# Gap between filled and empty levels and maximum atomic spin moment of antimony-doped crystals that contain fluorine: calculated values

Calculations with PBEsol in GPAW 26.7.0 gave the gap between filled and empty levels and maximum atomic spin moment of 6 antimony-doped crystals that contain fluorine, which the table reports.

```
crystal  crystal structure                                                               defect  gap between filled and empty levels (eV)  max. spin moment of an atom (μB)
SnF2              P4_12_12                                           Sb-doped, cell of 24 atoms                                       0.3                               0.3
PbF2              fluorite                                           Sb-doped, cell of 24 atoms                                       0.9                               0.3
MgF2              P4_2/mnm  Sb-doped, −2.4% biaxial strain in the (001) plane, cell of 24 atoms                                       0.7                               0.3
CaPbF4                R-3m   Sb-doped, −1% biaxial strain in the (0001) plane, cell of 24 atoms                                       0.1                               0.3
BeF2                P6_222                                           Sb-doped, cell of 27 atoms                                       1.1                               0.4
CrF2                P2_1/c  Sb-doped, −1.2% biaxial strain in the (100) plane, cell of 36 atoms                                       0.3                               3.5
```

Sb-doped BeF2 shows the largest gap between filled and empty levels in the table, 1.1 eV. The smallest gap between filled and empty levels, 0.1 eV, belongs to Sb-doped CaPbF4. The table shows no clear relation between the maximum atomic spin moment and the gap between filled and empty levels.